# Minimum optical phonon frequency, maximum zone-centre phonon frequency without LO shift and mean nearest-neighbour distance for a set of crystals that contain tin

The following table gives calculated values for 15 crystals that contain tin: the minimum optical phonon frequency, maximum zone-centre phonon frequency without LO shift and mean nearest-neighbour distance, obtained with PET-OMat-S in UPET 0.3.1.

| crystal | min. optical phonon at Γ (cm⁻¹) | max. phonon at Γ, no LO shift (cm⁻¹) | mean nearest-neighbour distance (Å) |
|---|---|---|---|
| BaHfSn2O7 (Imma) | −183.4 | 829.8 | 2.13 |
| BaSn2 (P-3m1) | 84.8 | 140.5 | 3.18 |
| Sn4SeS7 (R3m) | 60.5 | 301.2 | 2.61 |
| Hf3Ge2SnC2 (P3m1) | −26.0 | 664.1 | 2.38 |
| SnSb (P6/mmm) | 42.0 | 111.0 | 3.09 |
| Si7Sn (P-43m) | 97.6 | 474.1 | 2.41 |
| LiSnBO4 (I-4) | 187.3 | 886.8 | 1.63 |
| GeSnSb4Se8 (P2/m) | −37.9 | 192.4 | 2.72 |
| Zn2Sn2As3P (C2) | 62.8 | 304.9 | 2.48 |
| AgAuSn2 (P-6m2) | 36.0 | 162.9 | 2.86 |
| Cs2SnPbI6 (P4/m) | −48.4 | 106.9 | 3.35 |
| Zr3Sn (Fm-3m) | 122.1 | 175.6 | 3.07 |
| Ti5NiGeSn (Amm2) | −28.5 | 284.6 | 2.64 |
| HfCuSn (P-62m) | 46.1 | 211.4 | 2.73 |
| ZnSnAs2 (P3m1) | 38.6 | 225.2 | 2.55 |

The maximum zone-centre phonon frequency without LO shift mostly runs against the mean nearest-neighbour distance: crystals with a larger mean nearest-neighbour distance generally show a lower maximum zone-centre phonon frequency without LO shift. Not every pair follows the tendency. BaSn2 has the larger mean nearest-neighbour distance (3.18 Å, compared with 3.09 Å for SnSb), yet its maximum zone-centre phonon frequency without LO shift is higher (140.5 cm⁻¹, compared with 111.0 cm⁻¹). Any negative frequency in this table is an imaginary frequency. It indicates that this form of the structure is not stable.